**Computed elastic constant C12, elastic constant C33 and Debye temperature of crystals of space group I-42d**

Calculated values of elastic constant C12, elastic constant C33 and Debye temperature follow for 13 crystals of space group I-42d. Method: MACE-MPA-0. Program: MACE 0.3.16.

```
crystal,C12 (GPa),C33 (GPa),elastic Debye temperature (K)
InSn3,36.0,71.6,119
CoCl2,0.7,16.3,142
ZnCdTe2,33.9,50.0,178
Cd2GeO4,70.9,97.8,207
CdGeAs2,51.1,59.0,214
Ga2GeSe,40.8,55.2,216
GeS2,0.4,41.9,249
CdGeP2,62.9,70.0,269
Ga2SiS,52.8,79.2,319
CdGeN2,119.9,171.3,434
MgSnN2,116.8,192.4,467
Al2CS,82.1,160.6,617
B2SeC,132.2,343.6,795
```

B2SeC has the highest Debye temperature in the table, at 795 K. InSn3 has the lowest, at 119 K. In most cases, a higher elastic constant C12 goes with a higher Debye temperature. InSn3 and GeS2 go against this. InSn3 has the higher elastic constant C12 (36.0 GPa against 0.4 GPa), yet its Debye temperature is lower: 119 K against 249 K. Cd2GeO4 and Ga2GeSe are another exception. Cd2GeO4 has the higher elastic constant C12 (70.9 GPa against 40.8 GPa), but its Debye temperature is lower (207 K against 216 K). Going down the group, with all else fixed, the Debye temperature drops steadily: CdGeN2 434 K, CdGeP2 269 K, CdGeAs2 214 K.